### On the mean nearest-neighbour distance and density of crystals of space group P2/m

This table holds calculated mean nearest-neighbour distance and density for 15 crystals of space group P2/m, obtained with PBEsol in VASP. The mean atomic mass needed no calculation beyond the formula. The calculations gave no answer on whether each of these crystals can be made. Some have been described only on paper.

```
crystal      mean atomic mass (u)  mean nearest-neighbour distance (Å)  density (g/cm³)
Ni5Pd                          67                                2.452              9.9
SrHfCd4Sb4                    120                                2.964              7.6
TiTa2VO8                       49                                1.972              7.4
Fe5Co2NiPt2                    85                                2.461             11.7
Ca4Li5Al3                      23                                3.014              1.6
LaYO3                          55                                2.298              6.2
Zr3Hf5N8                       80                                2.240             11.5
BaSrMg4Sb4                     81                                2.977              4.4
ZrTi3O8                        30                                1.969              4.6
Al5Cd3                         59                                2.875              5.3
YAl5N6                         26                                2.037              4.5
Y2Fe3Ru3Si4                    63                                2.456              7.2
NaLiO4                         16                                1.616              2.4
NiReS4                         62                                2.260              6.9
AuBiTe4                       153                                2.830              8.4
```

On the whole, the mean atomic mass rose with the density, though not in every case. One exception was TiTa2VO8: its density was higher than that of BaSrMg4Sb4 (7.4 g/cm³ against 4.4 g/cm³), yet its mean atomic mass was lower (49 u against 81 u). The lower density of BaSrMg4Sb4 came from the room its atoms occupied: 30.80 Å³ per atom, compared with 11.02 Å³ for TiTa2VO8. This outweighed their greater mass.